### Computed effective electron mass, shear modulus and mean nearest-neighbour distance of crystals of space group P3m1

Calculations with r2SCAN in the unnamed plane-wave code provided the effective electron mass, shear modulus and mean nearest-neighbour distance of the 14 crystals of space group P3m1 collected in the following table. Computations of this nature leave open whether every one of these crystals can be produced, and a number of them remain theoretical.

```json
[
  {"crystal": "CsScWMoO8", "electron mass (mₑ)": 1.3, "shear modulus (GPa)": 19.4, "mean nearest-neighbour distance (Å)": 1.91},
  {"crystal": "Rb2KNb3O9", "electron mass (mₑ)": 1.1, "shear modulus (GPa)": 31.5, "mean nearest-neighbour distance (Å)": 2.07},
  {"crystal": "Rb2KTa3O9", "electron mass (mₑ)": 0.5, "shear modulus (GPa)": 43.6, "mean nearest-neighbour distance (Å)": 2.12},
  {"crystal": "GeC", "electron mass (mₑ)": 0.4, "shear modulus (GPa)": 162.9, "mean nearest-neighbour distance (Å)": 1.98},
  {"crystal": "AlGaBN3", "electron mass (mₑ)": 0.4, "shear modulus (GPa)": 88.3, "mean nearest-neighbour distance (Å)": 1.73},
  {"crystal": "Mg3TeS2", "electron mass (mₑ)": 0.3, "shear modulus (GPa)": 18.0, "mean nearest-neighbour distance (Å)": 2.50},
  {"crystal": "LiCuIBr", "electron mass (mₑ)": 0.2, "shear modulus (GPa)": 9.4, "mean nearest-neighbour distance (Å)": 2.53},
  {"crystal": "MgZnS2", "electron mass (mₑ)": 0.2, "shear modulus (GPa)": 25.8, "mean nearest-neighbour distance (Å)": 2.36},
  {"crystal": "Mg6TeSe5", "electron mass (mₑ)": 0.2, "shear modulus (GPa)": 16.5, "mean nearest-neighbour distance (Å)": 2.59},
  {"crystal": "ZnBeTeSe", "electron mass (mₑ)": 0.2, "shear modulus (GPa)": 35.4, "mean nearest-neighbour distance (Å)": 2.35},
  {"crystal": "InAlN2", "electron mass (mₑ)": 0.2, "shear modulus (GPa)": 77.2, "mean nearest-neighbour distance (Å)": 1.97},
  {"crystal": "MgGeN2", "electron mass (mₑ)": 0.2, "shear modulus (GPa)": 78.9, "mean nearest-neighbour distance (Å)": 1.87},
  {"crystal": "Ga3InN4", "electron mass (mₑ)": 0.1, "shear modulus (GPa)": 91.0, "mean nearest-neighbour distance (Å)": 1.96},
  {"crystal": "AlGa2Sb2As", "electron mass (mₑ)": 0.1, "shear modulus (GPa)": 37.7, "mean nearest-neighbour distance (Å)": 2.56}
]
```

Crystals with a higher shear modulus generally have a smaller mean nearest-neighbour distance, although the relation is not strict. Rb2KTa3O9 and CsScWMoO8 do not follow the tendency. The shear modulus is 43.6 GPa for Rb2KTa3O9 and 19.4 GPa for CsScWMoO8, so higher for Rb2KTa3O9, while the mean nearest-neighbour distance of Rb2KTa3O9 (2.12 Å) is larger than that of CsScWMoO8 (1.91 Å). Another exception concerns GeC, whose shear modulus of 162.9 GPa is higher than the 78.9 GPa of MgGeN2, while its mean nearest-neighbour distance of 1.98 Å is nonetheless larger than the 1.87 Å of MgGeN2. The shear modulus ranges from 9.4 GPa for LiCuIBr to 162.9 GPa for GeC. On average, the shear modulus is 83.8 GPa for the 4 crystals that contain nitrogen and 40.0 GPa for the others.